### Worked example: bulk modulus, volume per atom, minimum optical phonon frequency and Debye temperature of crystals of space group C2/m that contain oxygen

The values in the table are not measured but calculated: bulk modulus, volume per atom, minimum optical phonon frequency and Debye temperature for 9 crystals of space group C2/m that contain oxygen, obtained with PET-OMat-S in UPET 0.3.1.

| crystal | bulk modulus (GPa) | volume per atom (Å³) | min. optical phonon at Γ (cm⁻¹) | elastic Debye temperature (K) |
|---|---|---|---|---|
| V2NiSnO8 | 77.13 | 13.1 | 136.16 | 464.22 |
| ScAlSb2O6 | 116.95 | 12.9 | −306.19 | 508.05 |
| Cr2PbAs2H2O10 | 82.90 | 12.0 | 50.85 | 423.80 |
| Ni2PbAs2H2O10 | 76.66 | 11.5 | 69.88 | 376.89 |
| Ti2VWO8 | 206.51 | 11.1 | −166.07 | 590.05 |
| Na2CoRuO4 | 93.56 | 11.1 | 143.01 | 428.83 |
| Li2VMn3O8 | 111.22 | 10.7 | 141.72 | 558.06 |
| Li2VGaO4 | 121.81 | 9.4 | 164.94 | 602.40 |
| Li3Al2NiO6 | 133.28 | 8.4 | 194.42 | 761.18 |

- On the whole, a higher Debye temperature goes with a higher bulk modulus in this table.
- Check V2NiSnO8 and Cr2PbAs2H2O10 for yourself. V2NiSnO8 has the higher Debye temperature (464.22 K, against 423.80 K for Cr2PbAs2H2O10), yet its bulk modulus (77.13 GPa) is lower than that of Cr2PbAs2H2O10 (82.90 GPa).
- Of the crystals in the table, 3 contain lithium. Their mean Debye temperature is 640.55 K, compared with 465.31 K for all the others.
- The highest Debye temperature in the table is that of Li3Al2NiO6, at 761.18 K. At the other end stands Ni2PbAs2H2O10, with 376.89 K.

The table reports imaginary phonon frequencies as negative numbers. When such a negative frequency appears, we conclude that the structure, as set up here, is not stable.